For 7 crystals of space group P2_1/m that contain ruthenium, volume per atom and lattice parameter c were calculated with VASP 6.6.1 at the PBEsol level, and the results are collected below. Unlike the other columns, the mean atomic mass comes from the formula and not from the calculations.

```
crystal	volume per atom (Å³)	mean atomic mass (u)	c (Å)
Al4CuRu	15.99	45.4	8.2780
RuMo3	15.03	97.2	8.1220
BaAl2RuO6	14.23	38.8	5.6185
NiRuGe2	13.90	76.3	6.3187
Ru2SiGe	13.89	75.7	6.4089
MnRuP2	12.03	54.5	6.0166
CoRuB2	8.61	45.4	5.4650
```

Among these crystals, Al4CuRu has the largest lattice parameter c (8.2780 Å) and CoRuB2 the smallest (5.4650 Å). In general, the lattice parameter c is larger where the volume per atom is larger, with some exceptions. For BaAl2RuO6 and Ru2SiGe, things go the other way: BaAl2RuO6 leads in volume per atom with 14.23 Å³ against 13.89 Å³, but its lattice parameter c is smaller, at 5.6185 Å compared with 6.4089 Å.